# Table of maximum zone-centre phonon frequency without LO shift and Fermi velocity for crystals that contain nitrogen

This entry gives the calculated maximum zone-centre phonon frequency without LO shift and Fermi velocity for 11 crystals that contain nitrogen, obtained with r2SCAN in the unnamed plane-wave code.

```
crystal            max. phonon at Γ, no LO shift (cm⁻¹)  mean Fermi velocity (×10⁵ m/s)
Na3N (ReO3 type)                                  386.9                           1.224
Zr2N (CdI2 type)                                  488.8                           2.687
NbN (wurtzite)                                    636.5                           3.239
WMoN2 (P3m1)                                      724.5                           3.787
WMoN (R3m)                                        631.3                           3.998
VMoN2 (P-3m1)                                     624.4                           4.920
CoN (zinc blende)                                 643.0                           4.978
TiMoN2 (P4/mmm)                                   513.6                           5.466
HfMoN (P3m1)                                      556.3                           5.834
TaNbN (P3m1)                                      543.0                           6.274
TiN (rock salt)                                   522.9                           7.320
```

TiN shows the highest Fermi velocity in the table, at 7.320 ×10⁵ m/s, while Na3N shows the lowest Fermi velocity, at 1.224 ×10⁵ m/s. The maximum zone-centre phonon frequency without LO shift and the Fermi velocity show no clear relation in this table.